Below are 7 molybdenum-doped crystals, each with its density of states near the Fermi level and change in volume per atom as calculated with PBEsol in the unnamed code.

| crystal | crystal structure | defect | DOS within 0.4 eV of the Fermi level (states/eV per atom) | change in volume (%) |
|---|---|---|---|---|
| Cu | fcc | Mo-doped, cell of 27 atoms | 0.50 | 1.88 |
| WSi2 | I4/mmm | Mo-doped, cell of 27 atoms | 0.37 | 1.84 |
| FeCo | CsCl type | Mo-doped, cell of 32 atoms | 0.95 | 1.29 |
| Ir | fcc | Mo-doped, cell of 27 atoms | 0.81 | 0.17 |
| Au | fcc | Mo-doped, cell of 27 atoms | 0.38 | -0.02 |
| Pt | fcc | Mo-doped, cell of 27 atoms | 1.34 | -0.08 |
| ZrHfV4 | F-43m | Mo-doped, cell of 24 atoms | 1.65 | -1.50 |

- Where the change in volume per atom is larger, the density of states near the Fermi level is mostly lower.
- The tendency does not hold between Mo-doped FeCo and Mo-doped Au: the change in volume per atom is 1.29 % for Mo-doped FeCo and -0.02 % for Mo-doped Au, but the density of states near the Fermi level is 0.95 states/eV per atom for Mo-doped FeCo and 0.38 states/eV per atom for Mo-doped Au, so Mo-doped FeCo has the higher density of states near the Fermi level.
- Mo-doped Cu has the largest change in volume per atom in the table, at 1.88 %, and Mo-doped ZrHfV4 the smallest, at -1.50 %.